The table below lists the minimum direct gap, Young's modulus and volume per atom of 15 crystals that contain sodium, which I calculated with r2SCAN in GPAW. I have included the mean atomic mass, but it was not calculated in the same sense as the other columns. It comes from the formula alone.

| crystal | structure | minimum direct gap (eV) | mean atomic mass (u) | Young's modulus (GPa) | volume per atom (Å³) |
|---|---|---|---|---|---|
| Na3PSe4 | I-43m | 1.5 | 51.98 | 17.5 | 24.427 |
| Na3Sb | P6_3/mmc | 1.0 | 47.68 | 34.1 | 29.145 |
| NaLi2P | Heusler | 3.0 | 16.96 | 72.6 | 15.210 |
| NaGaS2 | I-42d | 3.2 | 39.21 | 33.4 | 22.934 |
| Na2CdSiS4 | I-42m | 2.9 | 39.34 | 24.5 | 24.251 |
| NaAlGe | half-Heusler | 0.6 | 40.87 | 89.0 | 21.062 |
| NaLi5Bi2 | P3m1 | 1.0 | 59.46 | 45.4 | 22.866 |
| NaSnP | P6_3mc | 1.6 | 57.56 | 54.2 | 25.523 |
| Na2CdSnSe3S | Cm | 1.5 | 68.26 | 19.1 | 29.512 |
| NaBr | rock salt | 5.0 | 51.45 | 34.1 | 26.380 |
| NaMg2AlSe4 | I-42m | 3.2 | 51.81 | 37.9 | 26.396 |
| CsNa2Bi | Heusler | 0.7 | 96.97 | 22.0 | 34.583 |
| NaBeAs | P6_3/mmc | 2.0 | 35.64 | 89.2 | 18.764 |
| NaLi2As | Heusler | 2.3 | 27.95 | 66.5 | 16.485 |
| NaCuS | P4/nmm | 0.8 | 39.53 | 74.0 | 16.695 |

If we sort the table by Young's modulus, Na3PSe4 comes at one end with 17.5 GPa and NaBeAs at the other with 89.2 GPa. If I compare two crystals from the table, the one with the higher Young's modulus more often than not has the smaller volume per atom.

Not every pair fits. For Na3Sb and Na3PSe4 the Young's modulus is 34.1 GPa and 17.5 GPa, the volume per atom 29.145 Å³ and 24.427 Å³, so Na3Sb has the larger volume per atom in spite of its higher Young's modulus. The mean Young's modulus is 24.8 GPa for the 3 crystals that contain selenium and 53.2 GPa for all others.